Here we look at 13 crystals of space group Cmmm. The table shows their formation energy, net spin moment per atom and density of states near the Fermi level. We calculated these values with PBE, using CP2K. Note the mean atomic mass in the table. It depends only on the formula and is not a calculation result.

\begin{tabular}{lrrrr}
\hline
crystal & mean atomic mass (u) & formation energy (eV/atom) & net moment per atom (μB) & DOS within 0.2 eV of the Fermi level (states/eV per atom) \\
\hline
TiVO4 & 27.1 & -2.650 & 0.167 & 0.48 \\
TaVO4 & 49.3 & -2.644 & 0.333 & 0.49 \\
TiCrO4 & 27.3 & -2.436 & 0.333 & 0.24 \\
MoSiO4 & 31.3 & -2.108 & 0.000 & 0.36 \\
TaNiO4 & 50.6 & -1.938 & 0.215 & 0.33 \\
PtRuO4 & 60.0 & -0.736 & 0.084 & 0.57 \\
MnCrS4 & 39.2 & -0.476 & 0.849 & 0.62 \\
VBrN & 48.3 & -0.399 & 0.194 & 0.38 \\
CrSnS4 & 49.8 & -0.283 & 0.357 & 0.55 \\
FeCo & 57.4 & -0.037 & 2.219 & 0.75 \\
Co3Rh & 69.9 & 0.037 & 1.502 & 1.24 \\
CdFe4PbB4 & 58.6 & 0.047 & 0.517 & 0.59 \\
CoAg & 83.4 & 0.469 & 0.916 & 0.92 \\
\hline
\end{tabular}

There is a tendency in the table. Crystals with a larger net spin moment per atom generally show a higher density of states near the Fermi level. It holds for most crystals, but not necessarily for all. Take TiCrO4 and PtRuO4 as a counterexample. Their net spin moment per atom values are 0.333 μB and 0.084 μB. Their density of states near the Fermi level values are 0.24 states/eV per atom and 0.57 states/eV per atom. So TiCrO4 has the larger net spin moment per atom, but its density of states near the Fermi level is lower.